Films that contain tellurium and their band gap, electron affinity and ionisation energy

We calculated the band gap, electron affinity and ionisation energy of 13 films that contain tellurium with r2SCAN, using VASP 6.6.1, and collected the results in the table. The structures themselves were relaxed with PBE, not with the method used for the values.

```
crystal           crystal structure                     film  band gap (eV)  electron affinity (eV)  ionisation energy (eV)
Ge2SnTe3(010)                    Cm                    8.6 Å          0.788                    4.08                    4.87
Zn4TeS3(10-10)                    –  13 Å, Te at the surface          1.159                    3.50                    4.66
Si7Te2S12(110)                    –  14 Å, Te at the surface          1.902                    4.15                    6.05
GeTe(11-20)                     R3m                   16.9 Å          0.799                    4.09                    4.89
GeSnSb2Te5(010)                  Cm                    6.2 Å          0.808                    3.82                    4.62
Sn3Te2Se(11-20)               P-3m1                    4.5 Å          1.193                    3.70                    4.90
Pb5TeS4(010)                   C2/m                    6.5 Å          0.373                    4.22                    4.59
In2TeC(11-20)                   R3m                    8.0 Å          0.795                    4.23                    5.02
Ge3TeSeS(010)                    Cm                    6.0 Å          0.731                    4.44                    5.17
Sc2GeTe2Se2(100)               Imm2                    8.6 Å          0.692                    4.04                    4.73
Pb3TeSeS(11-20)                P3m1                    4.4 Å          1.817                    3.22                    5.04
SnPbTeS(010)                     Cm                    6.6 Å          0.559                    3.99                    4.55
Cs2TeCl6(111)                 Fm-3m                    6.2 Å          3.107                    3.19                    6.30
```

- Where the band gap is larger, the ionisation energy is usually higher too.
- An exception is Zn4TeS3(10-10): its band gap is larger than that of Ge3TeSeS(010) (1.159 eV against 0.731 eV), yet its ionisation energy is lower (4.66 eV against 5.17 eV).
- Likewise, GeSnSb2Te5(010) has a larger band gap than Ge2SnTe3(010) (0.808 eV and 0.788 eV), while its ionisation energy is lower (4.62 eV and 4.87 eV).